**Calculated band gap and effective hole mass for a set of crystals that contain aluminium**

The table below collects the band gap and effective hole mass of 8 crystals that contain aluminium, all of which were calculated at the revPBE+D3(BJ) level with CP2K. The geometries entering these calculations stem from an earlier relaxation with PBE.

| crystal | structure | band gap (eV) | hole mass (mₑ) |
|---|---|---|---|
| AlGa2BAs4 | Pm | 0.509 | 0.12 |
| AlGaIn3P5 | Cm | 1.040 | 0.19 |
| Al2GaIn2P5 | R3m | 1.021 | 0.24 |
| Al5As2P3 | R3m | 1.483 | 0.30 |
| AlGa5N6 | Cm | 2.114 | 0.45 |
| AlCuS2 | I-42d | 1.585 | 0.74 |
| Al4C3 | R-3m | 1.542 | 0.76 |
| Al2GaN3 | P6_3mc | 3.055 | 0.78 |

The data suggest that the effective hole mass is generally larger in crystals whose band gap is larger. A counterexample is provided by AlGa5N6, whose band gap is larger than that of Al4C3 (2.114 eV against 1.542 eV) while its effective hole mass is smaller (0.45 mₑ against 0.76 mₑ). AlGa2BAs4 has the smallest band gap in the table, 0.509 eV, whereas that of Al2GaN3, 3.055 eV, is the largest. Calculations with revPBE+D3(BJ) usually underestimate band gaps relative to measurement.